This table contains calculated density, Young's modulus and volume per atom for 17 crystals that contain zirconium. Method: PET-OMat-S. Program: UPET. Mean atomic masses are taken from the formulas, not from the calculations. These results do not indicate whether every crystal listed can be made. Some of them exist only on paper.

\begin{tabular}{lrrrrr}
\hline
crystal & structure & density (g/cm³) & Young's modulus (GPa) & volume per atom (Å³) & mean atomic mass (u) \\
\hline
ZrInIr4 & F-43m & 15.717 & 179.09 & 17.17 & 162 \\
ZrTi7N8 & C2/m & 5.608 & 370.97 & 9.96 & 34 \\
ZrHf2PdSi4 & Pm & 8.151 & 132.16 & 16.98 & 83 \\
ZrTiSn2S8 & C2/m & 3.751 & 59.57 & 23.35 & 53 \\
ZrHfMo2O8 & Pmmm & 7.599 & 341.03 & 10.74 & 49 \\
Zr3MoN4 & Cmmm & 7.618 & 294.81 & 11.60 & 53 \\
ZrHfTi2Mo8 & P3m1 & 8.934 & 151.42 & 17.55 & 94 \\
ZrAlB4 & Pmmm & 4.716 & 309.95 & 9.47 & 27 \\
ZrHfTi4V2Si8 & Cmmm & 5.424 & 126.48 & 15.07 & 49 \\
ZrHf4TiSi2O16 & P-4m2 & 6.734 & 95.48 & 11.97 & 49 \\
Zr7HfSi8 & C2 & 6.129 & 213.88 & 17.64 & 65 \\
Zr3Al2W3C4 & P-3m1 & 9.192 & 272.05 & 13.96 & 77 \\
ZrTa3C4 & Pmmm & 12.189 & 456.33 & 11.62 & 85 \\
Sc2ZrNbAg4 & Pmm2 & 7.529 & 76.52 & 19.45 & 88 \\
ZrAg & P4/nmm & 8.154 & 117.38 & 20.27 & 100 \\
Zr2TiMoSi8 & P2 & 5.019 & 245.06 & 15.19 & 46 \\
ZrTiNi8As4 & Cmmm & 8.195 & 161.52 & 13.15 & 65 \\
\hline
\end{tabular}

A larger volume per atom mostly goes with a lower Young's modulus in this set. The tendency does not hold in every case. Compare Zr7HfSi8 and ZrHf4TiSi2O16: the former has the larger volume per atom (17.64 Å³ against 11.97 Å³), but its Young's modulus is higher (213.88 GPa against 95.48 GPa).

Of all entries, ZrTa3C4 has the highest Young's modulus, 456.33 GPa, and ZrTiSn2S8 the lowest Young's modulus, 59.57 GPa. Although Zr3MoN4 and ZrTa3C4 are close in volume per atom, at 11.60 Å³ and 11.62 Å³, they differ clearly in Young's modulus, at 294.81 GPa and 456.33 GPa.